### Table of electron affinity, minimum direct gap and ionisation energy for films with (100) faces

The table lists electron affinity, minimum direct gap and ionisation energy for 9 films with (100) faces. I calculated every value with PBE, running VASP. For the geometries, I used structures relaxed with r2SCAN.

```
crystal,crystal structure,film,electron affinity (eV),minimum direct gap (eV),ionisation energy (eV)
Si5Ge(100),Imm2,"3.9 Å, H-capped",2.96,2.09,5.1
MgSb2O6(100),P4_2/mnm,9.4 Å,6.31,1.86,8.2
ZrO2(100),P4_2/nmc,5.4 Å,2.17,2.58,4.7
In3SbAsP(100),Imm2,8.7 Å,4.05,0.62,4.7
SnPb2Se3(100),Immm,8.5 Å,3.52,1.02,4.5
PbSbS2Br(100),C2/m,20.5 Å,4.27,0.73,5.0
Si2Ge3Sn(100),I-4m2,"4.1 Å, H-capped",3.22,1.40,4.6
GeO2(100),Pbcn,4.3 Å,5.83,2.26,8.1
KH2N(100),P4_2/ncm,12.4 Å,1.45,2.04,3.5
```

Of all the crystals here, MgSb2O6(100) has the highest ionisation energy (8.2 eV) and KH2N(100) the lowest (3.5 eV). On the whole, the ionisation energy rises with the electron affinity in this table. Compare In3SbAsP(100) with Si5Ge(100). The electron affinity of In3SbAsP(100) is larger (4.05 eV against 2.96 eV), and still its ionisation energy of 4.7 eV is lower than that of Si5Ge(100), which is 5.1 eV. Averaged over the 3 crystals that contain oxygen, the ionisation energy comes to 7.0 eV. For the rest it is 4.6 eV.